Table of density, density of states near the Fermi level, degree of spin polarisation near the Fermi level and mean nearest-neighbour distance for crystals of space group P2/m that contain nickel

For 9 crystals of space group P2/m that contain nickel, the density, density of states near the Fermi level, degree of spin polarisation near the Fermi level and mean nearest-neighbour distance were calculated with PBEsol, using Quantum ESPRESSO 7.5, and are collected in the following table.

```
crystal     density (g/cm³)  DOS within 0.2 eV of the Fermi level (states/eV per atom)  degree of spin polarisation (%)  mean nearest-neighbour distance (Å)
Li2TiNiS4              3.40                                                        0.5                            24.30                                2.362
FeNi2                  8.99                                                        0.9                            65.41                                2.443
MnCoNi2                9.00                                                        1.2                             9.81                                2.450
FeCo2Ni                9.12                                                        0.9                            62.65                                2.461
Co4NiCu2Pt            11.26                                                        1.1                            69.36                                2.474
CoNiRu2               10.77                                                        1.6                            18.78                                2.491
FeCoNiPd               9.81                                                        0.9                            67.97                                2.532
CoNi2Pd               10.10                                                        1.4                            78.01                                2.533
CoNi2Pt               13.10                                                        1.3                            70.82                                2.542
```

The degree of spin polarisation near the Fermi level and the mean nearest-neighbour distance broadly rise together: the crystals with a higher degree of spin polarisation near the Fermi level mostly have a larger mean nearest-neighbour distance. This does not hold for FeNi2 and CoNiRu2. The degree of spin polarisation near the Fermi level of FeNi2 is higher (65.41 % against 18.78 %), but its mean nearest-neighbour distance is smaller, at 2.443 Å against 2.491 Å. The degree of spin polarisation near the Fermi level is highest for CoNi2Pd (78.01 %) and lowest for MnCoNi2 (9.81 %).